The table covers 9 crystals that contain antimony. For each one it lists the volume per atom and Fermi velocity, as calculated in GPAW with r2SCAN.

\begin{tabular}{lrrr}
\hline
crystal & structure & volume per atom (Å³) & mean Fermi velocity (×10⁵ m/s) \\
\hline
Pd2BiSb & P-6m2 & 21.74 & 8.293 \\
HfSb & CsCl type & 22.02 & 4.908 \\
SiSb & P6/mmm & 22.53 & 14.087 \\
GeSb & CsCl type & 22.57 & 14.804 \\
AlSb & I-4m2 & 23.21 & 12.051 \\
PdPtSbI & P3m1 & 23.32 & 4.423 \\
InBSb2 & P3m1 & 25.78 & 4.433 \\
InSb & rock salt & 27.95 & 9.940 \\
SnSb & P6/mmm & 27.99 & 14.017 \\
\hline
\end{tabular}

- The largest volume per atom in the table belongs to SnSb, at 27.99 Å³, and the smallest to Pd2BiSb, at 21.74 Å³.
- In this table there is no clear relation between volume per atom and Fermi velocity.
- With 23.21 Å³ and 23.32 Å³, AlSb and PdPtSbI are almost equal in volume per atom, yet the Fermi velocity is 12.051 ×10⁵ m/s for AlSb and 4.423 ×10⁵ m/s for PdPtSbI.